This table covers 19 crystals with the cubic Laves structure. The columns give densities of states near the Fermi level, calculated with r2SCAN in VASP 6.6.1. The crystal structures were relaxed beforehand with PBE, a different method. The column for mean atomic mass is not a result of the calculations. It is taken from the formula.

```
crystal	DOS within 0.2 eV of the Fermi level (states/eV per atom)	mean atomic mass (u)
Be2Cu	0.15	27.19
ScAl2	0.56	32.97
CaNi2	0.88	52.49
ScNi2	0.71	54.11
ScCo2	0.93	54.27
ZrV2	2.11	64.37
Co2Mo	0.97	71.27
LuAl2	0.54	76.31
TaV2	1.31	94.28
TaCr2	0.85	94.98
LuNi2	0.62	97.45
TaCo2	0.76	99.61
TaCu2	1.80	102.68
TaRu2	1.18	127.70
NaAu2	0.24	138.98
Hf2Cu	0.82	140.18
ZrTa2	2.13	151.04
LaPt2	0.35	176.36
Hf2Ta	2.05	179.31
```

ZrTa2 has the highest density of states near the Fermi level in the table, 2.13 states/eV per atom. The lowest density of states near the Fermi level belongs to Be2Cu, with 0.15 states/eV per atom. Sorting by mean atomic mass gives no clear order in the density of states near the Fermi level.